Calculations with SevenNet-l3i5 in SevenNet 0.13.0 were carried out for 21 crystals of space group Pm-3, and the resulting density and volume per atom are collected below. The column of mean atomic mass is derived from the chemical formula alone.

```
crystal    density (g/cm³)  mean atomic mass (u)  volume per atom (Å³)
Mn6AlSi              7.038                 48.09                  11.3
Cr6AlSi              6.441                 45.88                  11.8
NaScPd6O8            7.138                 52.15                  12.1
NaLuPd6O8            8.147                 60.28                  12.3
Mn6AlIn              7.819                 58.93                  12.5
V6FeNi               6.892                 52.52                  12.7
V6NiGe               6.886                 54.62                  13.2
V6FePd               7.337                 58.49                  13.2
V6SiGe               6.342                 50.80                  13.3
V6AlAs               6.177                 50.94                  13.7
V6AlSb               6.493                 56.80                  14.5
AlMo6Si              8.653                 78.85                  15.1
CoAgMo6             10.024                 92.81                  15.4
V6InSn               7.242                 67.40                  15.5
AlInMo6              9.276                 89.69                  16.1
Ti6InSn              5.998                 65.09                  18.0
Nb6AlIn              7.901                 87.40                  18.4
Ta6SnSb             14.663                165.77                  18.8
Ta6HgSn             15.468                175.62                  18.9
Ta6InSn             14.435                164.90                  19.0
Nb6InSn              8.627                 98.87                  19.0
```

Although the volume per atom is almost equal for Ta6HgSn and Nb6InSn (18.9 Å³ against 19.0 Å³), the mean atomic mass differs clearly, at 175.62 u and 98.87 u. A general tendency is seen: as the volume per atom becomes larger, the mean atomic mass mostly becomes higher too. One departure from this is found for V6AlAs compared with NaLuPd6O8. The volume per atom is larger for V6AlAs (13.7 Å³ against 12.3 Å³), but the mean atomic mass is lower (50.94 u against 60.28 u). For V6SiGe, a larger volume per atom is obtained than for Mn6AlIn (13.3 Å³ against 12.5 Å³). Even so, the mean atomic mass of V6SiGe (50.80 u) is lower than that of Mn6AlIn (58.93 u), so this pair runs counter to the tendency as well. A mean volume per atom of 18.9 Å³ is obtained for the 3 crystals that contain tantalum, compared with 14.3 Å³ for the rest.